# Results for point defects in crystals that contain nitrogen: maximum atomic spin moment and gap between filled and empty levels

The table lists the maximum atomic spin moment and gap between filled and empty levels of 13 point defects in crystals that contain nitrogen, calculated with PBE in Quantum ESPRESSO. The geometries used here were taken from earlier relaxations with PBEsol.

| crystal | crystal structure | defect | max. spin moment of an atom (μB) | gap between filled and empty levels (eV) |
|---|---|---|---|---|
| BN | Cmc2_1 | H interstitial, +1.6% biaxial strain in the (11-20) plane, cell of 33 atoms | 0.145 | 1.033 |
| Hf5GeN8 | Pm | 12.5% C | 0.452 | 0.923 |
| Zr3Si3N8 | R3 | C-doped, cell of 28 atoms | 0.392 | 0.915 |
| MgSiN2 | I-42d | Mg vacancy, cell of 31 atoms | 0.304 | 0.383 |
| HfSi5N8 | I-4 | N vacancy (next to 3 Si), cell of 27 atoms | 0.075 | 0.244 |
| Al3BN4 | P-42m | Li interstitial, +2.4% biaxial strain in the (001) plane, cell of 33 atoms | 0.094 | 0.055 |
| Si3Ge3N8 | Pm | Ge vacancy (site 3 of 3), cell of 27 atoms | 0.685 | 0.000 |
| Hf3N4 | I-43d | N interstitial, cell of 29 atoms | 0.138 | 0.000 |
| GaAlN2 | Pmc2_1 | Hg-doped, cell of 32 atoms | 0.176 | 0.000 |
| ScAl2InN4 | I-4 | 25% Cd, −1% biaxial strain in the (001) plane | 0.157 | 0.000 |
| Sc2Al3InN6 | P31m | Ge-doped, cell of 36 atoms | 0.183 | 0.000 |
| Ge3N4 | I-43d | F interstitial, cell of 29 atoms | 0.092 | 0.000 |
| Zr3N4 | I-43d | Zr vacancy, cell of 27 atoms | 0.388 | 0.000 |

The maximum atomic spin moment was largest for the Ge vacancy in Si3Ge3N8 (0.685 μB) and smallest for the N vacancy in HfSi5N8 (0.075 μB). The maximum atomic spin moment and the gap between filled and empty levels did not show any consistent trend with respect to each other in this set. For the 3 crystals that contain germanium, the maximum atomic spin moment averaged 0.410 μB. The other crystals averaged 0.205 μB.